## Ionisation energy, electron affinity and minimum direct gap for a set of films with (110) faces

Listed below are 9 films with (110) faces with their ionisation energy, electron affinity and minimum direct gap. The values were calculated in GPAW 26.7.0 at the HSE06@PBE level. The calculations used structures previously relaxed with LDA.

```
crystal,crystal structure,film,ionisation energy (eV),electron affinity (eV),minimum direct gap (eV)
SiO2(110),rutile,5.9 Å,9.46,3.251,6.208
CsCl(110),CsCl type,16.8 Å,6.45,0.705,5.743
AlN(110),zinc blende,18.5 Å,6.58,2.417,4.278
AgGaS2(110),I-42d,7.9 Å,6.74,3.880,2.875
ZnTe(110),zinc blende,12.7 Å,5.55,2.959,2.731
CdTe(110),zinc blende,13.6 Å,5.60,3.587,2.017
GaSb(110),zinc blende,4.3 Å,5.09,3.631,1.853
AgInTe2(110),I-42d,9.0 Å,5.52,3.721,1.804
AlAgTe2(110),I-42d,6.6 Å,5.86,4.664,1.240
```

No crystal in the table had a minimum direct gap above that of SiO2(110), which was 6.208 eV, or below that of AlAgTe2(110), which was 1.240 eV. Crystals with a higher ionisation energy mostly had a larger minimum direct gap as well. One counterexample was AgGaS2(110), whose ionisation energy of 6.74 eV was higher than that of CsCl(110), at 6.45 eV. Its minimum direct gap, 2.875 eV, was nevertheless smaller than the 5.743 eV found for CsCl(110). Splitting the table into the 4 crystals that contain tellurium and the rest gave mean minimum direct gaps of 1.948 eV and 4.191 eV.